The values in the table below are the minimum direct gap, formation energy and volume per atom of 8 crystals that contain oxygen, calculated with LDA using VASP. The mean atomic mass in the table is not a result of the calculations but follows directly from the formula.

```
crystal	structure	minimum direct gap (eV)	formation energy (eV/atom)	mean atomic mass (u)	volume per atom (Å³)
TaAlO4	P-4m2	2.997	-3.165	45.32	9.54
HfTiSiGeO8	I-4m2	3.125	-3.110	37.92	10.37
Zr2HfO6	Immm	3.593	-3.897	50.77	10.53
VAlPb2O6	Amm2	1.126	-2.374	58.83	11.19
AlIn3O6	R3	2.024	-2.280	46.74	11.27
ZrGeO3	cubic perovskite	1.792	-2.370	42.37	13.43
WMo2TeO12	Imm2	1.153	-2.035	43.46	13.45
CsYO2	P4mm	0.398	-2.490	63.45	20.10
```

The volume per atom and the minimum direct gap broadly run against each other here, so that a larger volume per atom usually comes with a smaller minimum direct gap. Zr2HfO6 and TaAlO4 go against the trend. With a volume per atom of 10.53 Å³, Zr2HfO6 lies above TaAlO4 at 9.54 Å³, while its minimum direct gap is larger, at 3.593 eV against 2.997 eV. The same happens with ZrGeO3 and VAlPb2O6. At 13.43 Å³, ZrGeO3 has a larger volume per atom than VAlPb2O6 (11.19 Å³), but its minimum direct gap (1.792 eV) is still larger than that of VAlPb2O6 (1.126 eV). The mean volume per atom is 10.67 Å³ for the 3 crystals that contain aluminium and 13.58 Å³ for all the others. No crystal in the table has a volume per atom above that of CsYO2, which is 20.10 Å³, or below that of TaAlO4, which is 9.54 Å³. Calculations of this kind don't show whether all of these crystals can actually be made, and some of them exist only on paper.